Table of band gaps, crystals of space group P6_3mc

For 10 crystals of space group P6_3mc, band gaps were computed. The method was PBEsol, and the program was the unnamed code. The table shows the results. No calculation is needed for the mean atomic mass. The formula gives it.

| crystal | band gap (eV) | mean atomic mass (u) |
|---|---|---|
| LiBH4 | 6.6 | 3.6 |
| H4NF | 6.2 | 6.2 |
| ScHO2 | 4.4 | 19.5 |
| MgS | 3.3 | 28.2 |
| MgSe | 2.5 | 51.6 |
| PbI2 | 2.2 | 153.7 |
| SnS2 | 1.3 | 60.9 |
| LiCoO2 | 1.0 | 24.5 |
| LiBeSb | 0.8 | 45.9 |
| SnCl | 0.0 | 77.1 |

Crystals with a larger band gap mostly have a lower mean atomic mass. Compare MgSe and LiCoO2. For MgSe, the band gap is 2.5 eV, for LiCoO2 it is 1.0 eV. So the band gap of MgSe is larger. But the mean atomic mass of MgSe, 51.6 u, is higher than that of LiCoO2, 24.5 u.

LiBH4 has the largest band gap in the table, 6.6 eV. The smallest band gap belongs to SnCl, with 0.0 eV. Of the crystals in the table, 3 contain hydrogen. Mean band gap of this group: 5.7 eV. Mean band gap of the others: 1.6 eV.